Fermi velocity and density of crystals that contain bismuth

The 6 crystals that contain bismuth in the table are listed with their Fermi velocity and density. These were obtained from calculations with PBE in CP2K 2026.2. Mean atomic masses are obtained from the formulas, independently of any calculation.

| crystal | structure | mean Fermi velocity (×10⁵ m/s) | mean atomic mass (u) | density (g/cm³) |
|---|---|---|---|---|
| InBi | CsCl type | 11.244 | 161.90 | 8.969 |
| LuYBiSb | R3m | 7.126 | 148.65 | 8.186 |
| BiAs | NiAs type | 7.121 | 141.95 | 8.418 |
| BiP | WC type | 8.129 | 119.98 | 7.772 |
| BiP | zinc blende | 5.645 | 119.98 | 5.721 |
| TaBiS2 | R-3m | 4.345 | 113.51 | 9.049 |

The highest Fermi velocity belongs to InBi (11.244 ×10⁵ m/s), the lowest Fermi velocity to TaBiS2 (4.345 ×10⁵ m/s). In most cases, a crystal whose mean atomic mass is higher also has a higher Fermi velocity. BiAs and BiP (WC type) run against this tendency. BiAs has the higher mean atomic mass, 141.95 u against 119.98 u, but its Fermi velocity, 7.121 ×10⁵ m/s, is lower than the 8.129 ×10⁵ m/s of BiP (WC type). PBE tends to overestimate volumes slightly and therefore to underestimate densities slightly.